**Calculated change in volume per atom, distance to the site's neighbours and substitution energy of arsenic-doped crystals**

This entry collects calculated values of the change in volume per atom, distance to the site's neighbours and substitution energy for 6 arsenic-doped crystals. All calculations were carried out in MACE 0.3.16 at the MACE-MPA-0 level.

| crystal | crystal structure | defect | change in volume (%) | mean distance to neighbours (Å) | substitution energy (eV) |
|---|---|---|---|---|---|
| Y4TaN5 | I4 | As-doped, cell of 40 atoms | 4.00 | 2.62 | 3.13 |
| CdCu2GeS4 | Pmn2_1 | As-doped, cell of 32 atoms | 0.95 | 2.43 | 1.11 |
| ZnCd4Se2S3 | R3m | As-doped, cell of 30 atoms | 0.96 | 2.60 | 1.38 |
| Ge2SnTe2Se | P3m1 | As-doped, cell of 24 atoms | −2.31 | 2.60 | 0.56 |
| ZnCd6Se3S4 | R3m | As-doped, cell of 42 atoms | 0.90 | 2.60 | 1.38 |
| Si3Sn | R3m | As-doped, +3% biaxial strain in the (0001) plane, cell of 28 atoms | 0.04 | 2.64 | −0.11 |

Among the crystals listed, As-doped Y4TaN5 has the highest substitution energy, at 3.13 eV, and As-doped Si3Sn the lowest, at −0.11 eV. Taken as a whole, the data suggest that a larger change in volume per atom is usually accompanied by a higher substitution energy. One departure from this pattern concerns As-doped CdCu2GeS4 and As-doped ZnCd6Se3S4. The change in volume per atom of As-doped CdCu2GeS4 is larger (0.95 % against 0.90 %), while its substitution energy is lower (1.11 eV against 1.38 eV). These are neutral defects. Their energies are referenced to atoms exchanged with the pure elements.